The following values of density, band gap and mean nearest-neighbour distance were computed for 11 crystals of space group R-3 that contain oxygen. All calculations were performed with PBEsol in GPAW.

```
crystal      density (g/cm³)  band gap (eV)  mean nearest-neighbour distance (Å)
SrSnO3                  5.78           2.83                                2.140
La4ZrHf2O12             7.76           4.07                                2.136
MnSnO3                  6.15           0.00                                2.061
Bi2TeO6                 7.70           2.73                                2.031
La4Ti3O12               6.44           2.96                                2.017
Ti2SnPbO6               5.62           1.82                                2.001
Ti3SnO8                 5.46           1.71                                1.980
MgGeO3                  4.89           3.93                                1.910
AlCoO3                  5.18           1.18                                1.870
BaZrB2O6                4.43           4.32                                1.587
CaMnC2O6                3.21           2.08                                1.487
```

On the whole, a higher density is accompanied by a larger mean nearest-neighbour distance, though some exceptions occur. If Bi2TeO6 is compared with SrSnO3, the tendency is seen to be reversed. The density of Bi2TeO6 (7.70 g/cm³) is higher than that of SrSnO3 (5.78 g/cm³), whereas its mean nearest-neighbour distance (2.031 Å) is smaller than that of SrSnO3 (2.140 Å).